For 7 sheets that contain sulfur, the band gap, interlayer binding energy, layer spacing and mean nearest-neighbour distance were calculated with PBE+D3(BJ) using the unnamed code, and the results are collected in the table below.

| crystal | form | band gap (eV) | binding energy of the two layers (J/m²) | layer spacing (Å) | mean nearest-neighbour distance (Å) |
|---|---|---|---|---|---|
| GaInTeS | turned 180°, S over Te | 0.89 | 0.186 | 8.905 | 2.5994 |
| SnS2 | turned 180°, S over S | 1.46 | 0.183 | 6.614 | 2.5829 |
| GeSeS | turned 180°, Se over S | 0.00 | 0.215 | 6.601 | 2.4781 |
| TaS2 | turned 180°, S over S | 0.00 | 0.365 | 6.485 | 2.4691 |
| WSeS | parallel, S over a hollow | 0.96 | 0.536 | 6.258 | 2.4537 |
| WS2 | turned 180°, S over W | 1.36 | 0.530 | 6.087 | 2.4090 |
| MnS2 | turned 180°, S over Mn | 0.00 | 0.352 | 5.615 | 2.3206 |

At the top of the range for interlayer binding energy is WSeS, with 0.536 J/m². At the bottom is SnS2, with 0.183 J/m². As the mean nearest-neighbour distance becomes larger, the interlayer binding energy mostly becomes lower, with some exceptions.

The trend does not hold everywhere. Compare WSeS and MnS2, with a mean nearest-neighbour distance of 2.4537 Å and 2.3206 Å respectively. Although WSeS has the larger mean nearest-neighbour distance, its interlayer binding energy of 0.536 J/m² is higher than the 0.352 J/m² found for MnS2. Although the mean nearest-neighbour distance of GeSeS (2.4781 Å) is almost equal to that of TaS2 (2.4691 Å), their interlayer binding energies differ clearly, at 0.215 J/m² and 0.365 J/m².